Listed below are 18 crystals that contain titanium together with their net spin moments per atom, as calculated with revTPSS using VASP. The crystal structures used in these calculations had previously been relaxed with PBE. The mean atomic mass requires no calculation, since it is determined by the formula alone.

| crystal | mean atomic mass (u) | net moment per atom (μB) |
|---|---|---|
| Ti3VO8 (Immm) | 27 | 0.083 |
| TiVO4 (Pmn2_1) | 27 | 0.167 |
| TiVO4 (Cm) | 27 | 0.166 |
| TiVO4 (P2_1/m) | 27 | 0.167 |
| TiFeO3 (R-3) | 30 | 0.800 |
| TiFeO3 (R3c) | 30 | 0.800 |
| Ti3NbO8 (C2/m) | 30 | 0.066 |
| TiCrN2 (P4/mmm) | 32 | 0.608 |
| TiNbO4 (P2_1/c) | 34 | 0.149 |
| HfTi2VO8 (Pm) | 38 | 0.083 |
| TiNbVN3 (Imm2) | 39 | 0.145 |
| TiMnP2 (P-3m1) | 41 | 0.684 |
| HfTi2NbO8 (Pm) | 41 | 0.064 |
| Ti2IrRuO8 (Cmm2) | 43 | 0.087 |
| Ba2TiRuO6 (C2/m) | 52 | 0.204 |
| TiNbAl2Co4 (P4/mmm) | 54 | 0.375 |
| TiFeBi2O6 (Amm2) | 62 | 0.400 |
| TiCo4W (F-43m) | 78 | 0.324 |

Splitting the table by whether the crystals contain iron gives a mean net spin moment per atom of 0.667 μB for those 3 and 0.225 μB for the rest. The net spin moment per atom and the mean atomic mass show no clear relation in this table.